## The maximum atomic spin moment and lattice parameter a of crystals of space group Fm-3m that contain oxygen

This table covers 11 crystals of space group Fm-3m that contain oxygen. Its columns show the maximum atomic spin moment and lattice parameter a. Each value is the result of a calculation with PBEsol, done in GPAW.

| crystal | max. spin moment of an atom (μB) | a (Å) |
|---|---|---|
| Ba2LuRuO6 | 1.8 | 8.24 |
| Sr2TiMnO6 | 2.6 | 7.68 |
| TaFePb2O6 | 4.0 | 7.99 |
| TiMnPb2O6 | 2.6 | 7.73 |
| Ba2TiMnO6 | 2.6 | 7.86 |
| NaCeTi2O6 | 0.8 | 7.70 |
| Sr2FeWO6 | 3.6 | 7.90 |
| HfRuPb2O6 | 1.4 | 8.04 |
| Ca2TiMnO6 | 2.6 | 7.56 |
| Sr2RuBiO6 | 2.0 | 8.34 |
| SrCaMn2O6 | 2.6 | 7.53 |

There is no obvious pattern between the lattice parameter a and the maximum atomic spin moment in these data.